Defect formation energy, maximum shift of a host atom, outward shift of the neighbours and gap between filled and empty levels for a set of point defects in crystals that contain gallium

For 10 point defects in crystals that contain gallium, the table gives defect formation energy, maximum shift of a host atom, outward shift of the neighbours and gap between filled and empty levels. The values come from rev-vdW-DF2 calculations run in VASP.

```
crystal      crystal structure                                                                         defect  defect formation energy (eV)  max. shift of a host atom (Å)  mean outward shift of neighbours (Å)  gap between filled and empty levels (eV)
GaInS2                  P6_3mc                                            In-on-Ga antisite, cell of 32 atoms                         0.202                          0.201                                   0.1                                      0.90
Ga4Se3S                   P3m1                               S-on-Se antisite (site 4 of 6), cell of 48 atoms                        -0.352                          0.055                                  -0.1                                      0.72
GaInSe2                   P3m1                              Ga-on-In antisite (site 3 of 3), cell of 36 atoms                        -0.245                          0.169                                  -0.2                                      0.27
Ga7InTe3Se5               P3m1                              Te-on-Se antisite (site 1 of 5), cell of 48 atoms                         0.407                          0.103                                   0.1                                      0.12
Ga2TeSe                 P6_3mc                                                   Te vacancy, cell of 31 atoms                         2.127                          0.258                                  -0.2                                      0.05
Ga4SeS3                   P3m1  Ga-on-Se antisite, −0.8% biaxial strain in the (0001) plane, cell of 32 atoms                         2.729                          0.181                                  -0.1                                      0.00
GaBS2                    P-6m2                                                    B vacancy, cell of 31 atoms                         2.588                          0.472                                   0.5                                      0.00
GaIn3Se2S2                 R3m   S-on-Ga antisite, +2.4% biaxial strain in the (0001) plane, cell of 32 atoms                         1.787                          0.526                                   0.2                                      0.00
Al2GaBN4                    Pm                                     N vacancy (next to 4 Al), cell of 31 atoms                         5.542                          0.100                                   0.0                                      0.00
Ga8Te2Se3S3                 P1                                     Ga vacancy (site 5 of 8), cell of 31 atoms                         2.136                          1.204                                  -0.3                                      0.00
```

Crystals with a larger gap between filled and empty levels mostly have a lower defect formation energy. The trend does not hold for the In-on-Ga antisite in GaInS2 and the S-on-Se antisite in Ga4Se3S. Although the gap between filled and empty levels of the In-on-Ga antisite in GaInS2 is larger (0.90 eV versus 0.72 eV), its defect formation energy is higher (0.202 eV versus -0.352 eV). The defects are neutral, and their energies are for atoms exchanged with the pure elements.